The table lists the band gaps of 6 crystals with the half-Heusler structure, calculated with TASK in GPAW. Before these calculations, the structures were relaxed with PBE. The mean atomic mass is not a result of the calculations but follows directly from the formula.

```
crystal  mean atomic mass (u)  band gap (eV)
TiNiSi                   44.9            1.0
ZrCoP                    60.4            1.6
ZrCoAs                   75.0            1.5
TiPtSi                   90.3            1.2
ZrCoSb                   90.6            1.4
ZrCoBi                  119.7            1.3
```

Of the crystals in the table, ZrCoP has the largest band gap, 1.6 eV, and TiNiSi the smallest band gap, 1.0 eV. Knowing the mean atomic mass of a crystal here says little about its band gap. The series ZrCoP 1.6 eV, ZrCoAs 1.5 eV, ZrCoSb 1.4 eV, ZrCoBi 1.3 eV replaces one element by the next one down its group, and each replacement lowers the band gap.